# Computed elastic constant C33, minimum optical phonon frequency, shear modulus and formation energy across crystals of space group R-3m that contain iridium

The elastic constant C33, minimum optical phonon frequency, shear modulus and formation energy of 9 crystals of space group R-3m that contain iridium follow, all computed in MACE with MACE-MPA-0.

\begin{tabular}{lrrrr}
\hline
crystal & C33 (GPa) & min. optical phonon at Γ (cm⁻¹) & shear modulus (GPa) & formation energy (eV/atom) \\
\hline
Co2RhIr & 407.46 & 77.49 & 137.47 & 0.07 \\
Nb2NiIrSi2 & 210.02 & 83.65 & 41.08 & -0.22 \\
Ni3IrSi8 & 253.74 & 53.72 & 42.19 & -0.38 \\
CoPdIr2Si8 & 247.80 & 41.84 & 31.30 & -0.40 \\
Li2ScTaIr4 & 308.58 & 73.66 & 79.15 & -0.57 \\
Ti4FeCuIr2 & 289.80 & 36.21 & 47.57 & -0.59 \\
Ti4FeNiIr2 & 288.14 & 36.53 & 43.21 & -0.65 \\
Ti4FeCoIr2 & 290.92 & 88.84 & 59.28 & -0.66 \\
Hf2Al3Ir & 268.67 & 57.03 & 81.31 & -0.70 \\
\hline
\end{tabular}

- Of all entries, Co2RhIr has the highest shear modulus, 137.47 GPa, and CoPdIr2Si8 the lowest, 31.30 GPa.
- Across the table, elastic constants C33 and shear moduli mostly rise together.
- Not every pair follows the rule. The elastic constant C33 of Ti4FeCuIr2 is higher than that of Hf2Al3Ir, 289.80 GPa against 268.67 GPa, yet its shear modulus, 47.57 GPa, is lower than that of Hf2Al3Ir, 81.31 GPa.
- Splitting the table gives a mean shear modulus of 38.19 GPa for the 3 crystals that contain silicon and 74.67 GPa for the rest.